Consider the following 11 crystals of two elements. Their volume per atom and density were calculated using the unnamed plane-wave code at the PBE level, and the results are given in the table. The mean atomic mass is not a result of the calculations. It follows directly from the chemical formula.

```json
[
  {"crystal": "Rh2H (antifluorite)", "volume per atom (Å³)": 11.4, "density (g/cm³)": 10.06, "mean atomic mass (u)": 69},
  {"crystal": "Mo2N (I4_1/amd)", "volume per atom (Å³)": 12.1, "density (g/cm³)": 9.42, "mean atomic mass (u)": 69},
  {"crystal": "Te3Se (Cm)", "volume per atom (Å³)": 28.8, "density (g/cm³)": 6.66, "mean atomic mass (u)": 115},
  {"crystal": "GaAs2 (P6/mmm)", "volume per atom (Å³)": 19.8, "density (g/cm³)": 6.14, "mean atomic mass (u)": 73},
  {"crystal": "Ga3O2 (Fmm2)", "volume per atom (Å³)": 16.2, "density (g/cm³)": 4.96, "mean atomic mass (u)": 48},
  {"crystal": "Cs3Ru (Cu3Au type)", "volume per atom (Å³)": 45.2, "density (g/cm³)": 4.58, "mean atomic mass (u)": 125},
  {"crystal": "Na2Hg (CdI2 type)", "volume per atom (Å³)": 30.8, "density (g/cm³)": 4.44, "mean atomic mass (u)": 82},
  {"crystal": "PtB10 (P6/mmm)", "volume per atom (Å³)": 10.6, "density (g/cm³)": 4.32, "mean atomic mass (u)": 28},
  {"crystal": "Al5P2 (P6mm)", "volume per atom (Å³)": 16.7, "density (g/cm³)": 2.79, "mean atomic mass (u)": 28},
  {"crystal": "Cs3Sc2 (P4/mmm)", "volume per atom (Å³)": 62.2, "density (g/cm³)": 2.61, "mean atomic mass (u)": 98},
  {"crystal": "MgO5 (F-43m)", "volume per atom (Å³)": 17.5, "density (g/cm³)": 1.65, "mean atomic mass (u)": 17}
]
```

The largest volume per atom in the table belongs to Cs3Sc2, at 62.2 Å³, and the smallest to PtB10, at 10.6 Å³. The volume per atom and the mean atomic mass broadly rise together: the crystals with a larger volume per atom are, for the most part, those with a higher mean atomic mass. Compare MgO5 with Rh2H. The volume per atom of MgO5 is larger (17.5 Å³ against 11.4 Å³), while its mean atomic mass is lower (17 u against 69 u).